Mean nearest-neighbour distance and density across crystals of space group Pm that contain nitrogen

We now look at 12 crystals of space group Pm that contain nitrogen. Their mean nearest-neighbour distance and density, as given below, come from SevenNet-0 calculations carried out in SevenNet 0.13.0. The mean atomic mass follows from the formula and does not depend on the calculations.

| crystal | mean nearest-neighbour distance (Å) | mean atomic mass (u) | density (g/cm³) |
|---|---|---|---|
| Ta4NbWCN5 | 2.1061 | 90.22 | 13.097 |
| AlGa2BN4 | 1.7653 | 29.16 | 4.924 |
| Si4GeSnN8 | 1.7720 | 29.70 | 4.148 |
| Hf5GeN8 | 2.0071 | 76.94 | 8.342 |
| Al5In3N8 | 1.9557 | 36.96 | 4.890 |
| Ti3Nb2Cr3N8 | 2.0581 | 37.34 | 6.327 |
| AlGa3In4N8 | 2.0141 | 50.47 | 6.127 |
| Al2GaInN4 | 1.9457 | 36.82 | 5.010 |
| Al2In2As3N | 2.2615 | 65.30 | 5.017 |
| Si2GeN4 | 1.7614 | 26.40 | 3.896 |
| Al3GaIn4N8 | 1.9909 | 45.13 | 5.607 |
| HfSi5N8 | 1.7612 | 30.78 | 4.391 |

- There is a general tendency for the mean nearest-neighbour distance to be larger in crystals whose mean atomic mass is higher.
- An exception appears with Hf5GeN8 and Ti3Nb2Cr3N8. The mean nearest-neighbour distance of Hf5GeN8 is smaller (2.0071 Å, against 2.0581 Å for Ti3Nb2Cr3N8), even though Hf5GeN8 has the higher mean atomic mass (76.94 u, against 37.34 u).
- The mean nearest-neighbour distance ranges from 1.7612 Å for HfSi5N8 up to 2.2615 Å for Al2In2As3N.